**Results for distance to the site's neighbours, maximum gap near the Fermi level, change in volume per atom and maximum atomic spin moment of zinc-doped crystals**

The distance to the site's neighbours, maximum gap near the Fermi level, change in volume per atom and maximum atomic spin moment of 11 zinc-doped crystals have been calculated with r2SCAN, using the unnamed plane-wave code. The results are collected in the following table.

| crystal | crystal structure | defect | mean distance to neighbours (Å) | max. gap near the Fermi level (eV) | change in volume (%) | max. spin moment of an atom (μB) |
|---|---|---|---|---|---|---|
| Si3N4 | P31c | Zn-doped, cell of 28 atoms | 1.92 | 4.6 | 2.6 | 0.40 |
| LiF | rock salt | Zn-doped, cell of 54 atoms | 2.21 | 6.0 | 4.3 | 0.23 |
| SiN2 | Pa-3 | Zn-doped, cell of 48 atoms | 2.01 | 4.6 | 1.4 | 0.21 |
| YAlO3 | Pnma | Zn-doped, cell of 40 atoms | 2.01 | 5.9 | 1.7 | 0.17 |
| AlGaIn2O6 | P-6m2 | Zn-doped, cell of 40 atoms | 1.99 | 2.1 | 1.1 | 0.16 |
| YScAlInO6 | R3 | Zn-doped, cell of 40 atoms | 2.06 | 3.7 | 1.6 | 0.14 |
| GaAgO2 | Pna2_1 | Zn-doped, cell of 32 atoms | 1.95 | 0.5 | -0.5 | 0.13 |
| MgGa2GeN4 | I-4 | Zn-doped, cell of 40 atoms | 2.00 | 2.2 | 0.3 | 0.13 |
| LaAlO3 | Imma | Zn-doped, cell of 40 atoms | 2.01 | 4.1 | 1.7 | 0.13 |
| ScAlIn2O6 | R3 | Zn-doped, cell of 40 atoms | 2.08 | 3.1 | 1.4 | 0.12 |
| In2CdO4 | spinel | Zn-doped, cell of 56 atoms | 2.10 | 1.2 | -0.9 | 0.12 |

Where the maximum atomic spin moment is larger, the maximum gap near the Fermi level is mostly larger too. Against the trend, a larger maximum atomic spin moment is found for Zn-doped AlGaIn2O6 than for Zn-doped LaAlO3 (0.16 μB and 0.13 μB), whereas the maximum gap near the Fermi level of Zn-doped AlGaIn2O6 is smaller: 2.1 eV, compared with 4.1 eV. A mean maximum atomic spin moment of 0.14 μB is found for the 7 crystals that contain oxygen, compared with 0.24 μB for the rest.